Below are 12 sheets that contain antimony with their electron affinity and ionisation energy. I computed every value in VASP at the HSEsol level. The structures used here had already been relaxed with PBE+D3(BJ).

\begin{tabular}{lrrr}
\hline
crystal & form & electron affinity (eV) & ionisation energy (eV) \\
\hline
BiSbS3 & single layer & 4.768 & 6.634 \\
BiSbSe2I2 & 2 layers & 4.314 & 6.316 \\
Sb2S3 & 3 layers & 5.140 & 5.836 \\
Sb2TeSe2 & single layer & 4.622 & 5.831 \\
BiSbTeSe2 & 2 layers & 4.823 & 5.657 \\
Sb2Se3 & single layer & 4.299 & 5.641 \\
BiSb3Te6 & single layer & 4.259 & 5.350 \\
Bi3SbTe6 & 2 layers & 4.482 & 5.234 \\
Sb2Te2Se & single layer & 4.266 & 5.227 \\
Sb2Te3 & single layer & 3.980 & 5.196 \\
BiSbTe3 & 2 layers & 4.392 & 5.090 \\
Sb2Te2O & 2 layers & 4.146 & 4.929 \\
\hline
\end{tabular}

Of all the crystals here, Sb2S3 has the largest electron affinity (5.140 eV) and Sb2Te3 the smallest electron affinity (3.980 eV). I see a tendency for crystals with a higher ionisation energy to have a larger electron affinity too, with some exceptions. BiSb3Te6 has a higher ionisation energy than BiSbTe3 (5.350 eV against 5.090 eV), yet its electron affinity is smaller (4.259 eV against 4.392 eV).